**Electron affinity and band gap for a set of films with (110) faces**

The table below lists the electron affinity and band gap of 13 films with (110) faces, which we calculate with r2SCAN in the unnamed code. Before these calculations, the crystal structures are relaxed with PBEsol.

| crystal | crystal structure | film | electron affinity (eV) | band gap (eV) |
|---|---|---|---|---|
| ScNiSb(110) | half-Heusler | 19.2 Å | 3.72 | 0.19 |
| Ga2AsP(110) | I-42d | 9.8 Å | 4.26 | 1.09 |
| SiGe(110) | C2/c | 9.9 Å, H-capped | 3.34 | 1.58 |
| MgZn2CuO4(110) | – | 8 Å, Mg at the surface | 3.51 | 1.36 |
| Ga3Sb2As(110) | Cmc2_1 | 4.1 Å | 3.68 | 1.81 |
| GaCuSe2(110) | I-42d | 5.9 Å | 4.71 | 0.77 |
| Sc2Si2O7(110) | C2/m | 10.1 Å | 2.74 | 4.80 |
| NbVO4(110) | I4_1md | 4.7 Å | 4.86 | 0.60 |
| PbSe(110) | rock salt | 17.5 Å | 3.85 | 0.92 |
| Ca3CdO4(110) | P4/mmm | 11.9 Å | 1.88 | 2.38 |
| CdTe(110) | zinc blende | 6.9 Å | 3.50 | 1.96 |
| ReMoTe2S2(110) | Imm2 | 10.1 Å | 4.57 | 0.18 |
| Mg3ZnO4(110) | P4/mmm | 4.2 Å | 2.13 | 2.90 |

The electron affinity is largest for NbVO4(110), at 4.86 eV, and smallest for Ca3CdO4(110), at 1.88 eV. The table shows a general tendency for the electron affinity to decrease as the band gap increases, although not in every case. Compared with ScNiSb(110), Ga2AsP(110) has a larger band gap, 1.09 eV against 0.19 eV, but an electron affinity that is larger, 4.26 eV against 3.72 eV. Of the crystals in the table, 5 contain oxygen. Their mean electron affinity is 3.02 eV, that of the others 3.95 eV.